## Calculated mean nearest-neighbour distance, work function and surface energy of films with (10-10) faces that contain copper

Each row is one of 7 films with (10-10) faces that contain copper, and the columns give its mean nearest-neighbour distance, work function and surface energy as calculated with PBE using the unnamed plane-wave code.

| crystal | crystal structure | film | mean nearest-neighbour distance (Å) | work function (eV) | surface energy (J/m²) |
|---|---|---|---|---|---|
| SrCu4As2(10-10) | R-3m | 4.9 Å | 2.5085 | 3.9 | 0.9 |
| CuPd3Sn4(10-10) | P-3m1 | 7.1 Å | 2.6559 | 4.1 | 0.8 |
| Ti3Ta3Cu2Ru4(10-10) | P-3m1 | 11.4 Å | 2.5881 | 3.9 | 2.3 |
| NiCu3Pt2(10-10) | P-3m1 | 4.7 Å | 2.4922 | 5.2 | 1.7 |
| LaCuO2(10-10) | R-3m | 7.8 Å | 1.9087 | 3.7 | 1.5 |
| BaCu(10-10) | P6_3/mmc | 3.9 Å | 2.7394 | 2.6 | 0.6 |
| CuAu5Sn6(10-10) | P-3m1 | 7.6 Å | 2.7562 | 4.2 | 0.6 |

- A similar mean nearest-neighbour distance does not mean a similar surface energy. SrCu4As2(10-10) and NiCu3Pt2(10-10) have a mean nearest-neighbour distance of 2.5085 Å and 2.4922 Å, but a surface energy of 0.9 J/m² and 1.7 J/m².
- Compare the mean nearest-neighbour distance and surface energy columns: a larger mean nearest-neighbour distance tends to go with a lower surface energy.
- An exception is Ti3Ta3Cu2Ru4(10-10): its mean nearest-neighbour distance is larger than that of LaCuO2(10-10) (2.5881 Å against 1.9087 Å), yet its surface energy is higher (2.3 J/m² against 1.5 J/m²).